# Computed band gap and net spin moment per atom of crystals that contain sulfur

For 10 crystals that contain sulfur we computed the band gap and net spin moment per atom at the r2SCAN+rVV10 level in VASP 6.6.1. The results are given in the following table. The geometries come from an earlier relaxation with PBE. The mean atomic mass needs no calculation of this kind, since the formula fixes it.

<table>
<tr><th>crystal</th><th>band gap (eV)</th><th>net moment per atom (μB)</th><th>mean atomic mass (u)</th></tr>
<tr><td>NaMn2InS4 (I-42m)</td><td>2.31</td><td>0.0</td><td>47</td></tr>
<tr><td>MnS (NiAs type)</td><td>0.80</td><td>0.0</td><td>43</td></tr>
<tr><td>MnS (I-4m2)</td><td>2.01</td><td>0.0</td><td>43</td></tr>
<tr><td>Rb4MoS4 (P-43m)</td><td>0.79</td><td>0.2</td><td>63</td></tr>
<tr><td>Rb4MoSe2S2 (Cmm2)</td><td>0.74</td><td>0.2</td><td>73</td></tr>
<tr><td>Sc2MnS4Cl2 (I4/mmm)</td><td>0.00</td><td>0.3</td><td>38</td></tr>
<tr><td>MnCu2SnS4 (I-42m)</td><td>0.00</td><td>0.6</td><td>54</td></tr>
<tr><td>CrAuS2 (P-3m1)</td><td>0.00</td><td>0.8</td><td>78</td></tr>
<tr><td>Fe3Bi3S8 (R-3m)</td><td>0.00</td><td>0.9</td><td>75</td></tr>
<tr><td>Mn2TeS (Cm)</td><td>0.53</td><td>2.5</td><td>67</td></tr>
</table>

Crystals with a larger net spin moment per atom tend to have a smaller band gap, though not in every case. One exception is Mn2TeS compared with Sc2MnS4Cl2: Mn2TeS has the larger net spin moment per atom of the two (2.5 μB against 0.3 μB), yet its band gap is larger (0.53 eV against 0.00 eV).